The following table contains the distance to the site's neighbours, change in volume per atom and maximum gap near the Fermi level of 11 point defects in crystals that contain zinc. These values were obtained by calculation with PBEsol, run in VASP 6.6.1.

```
crystal	crystal structure	defect	mean distance to neighbours (Å)	change in volume (%)	max. gap near the Fermi level (eV)
Zn2SiGeN4	Pc	25% Al	1.926	1.11	2.44
MgZn3O4	Pmc2_1	6.25% N	1.976	0.41	0.95
MgZnO2	Pmn2_1	6.25% N, +1% biaxial strain in the (001) plane	1.987	0.14	1.20
ZnSnO3	R3c	Cd-doped, cell of 40 atoms	2.155	1.50	1.11
ZnO	wurtzite	F-doped, cell of 36 atoms	2.175	1.66	0.61
Zn4GeSnO8	F-43m	Sb-doped, cell of 28 atoms	2.231	6.28	0.39
ZnAg2GeS4	I-4	Ga-doped, cell of 32 atoms	2.272	-0.10	0.89
MgZnSi2As4	I-4	12.5% Ga	2.439	0.58	1.09
Zn4Cd2Te3Se3	P3m1	16.7% Al	2.441	-0.07	0.29
MgZn2CdS4	P3m1	25% P	2.476	-0.74	0.49
MgZn2CdSe4	Pm	25% Ga	2.572	2.45	0.53
```

Of the crystals in the table, Zn2SiGeN4 with 25% Al had the largest maximum gap near the Fermi level, at 2.44 eV, and Zn4Cd2Te3Se3 with 16.7% Al the smallest, at 0.29 eV. On the whole, where the maximum gap near the Fermi level was larger, the distance to the site's neighbours was smaller. Compared with F-doped ZnO, MgZnSi2As4 with 12.5% Ga had a larger maximum gap near the Fermi level, 1.09 eV against 0.61 eV, and yet a larger distance to the site's neighbours, 2.439 Å against 2.175 Å, contrary to the tendency. Averaged over the 3 crystals that contain cadmium, the maximum gap near the Fermi level was 0.44 eV, and over the remaining ones 1.08 eV.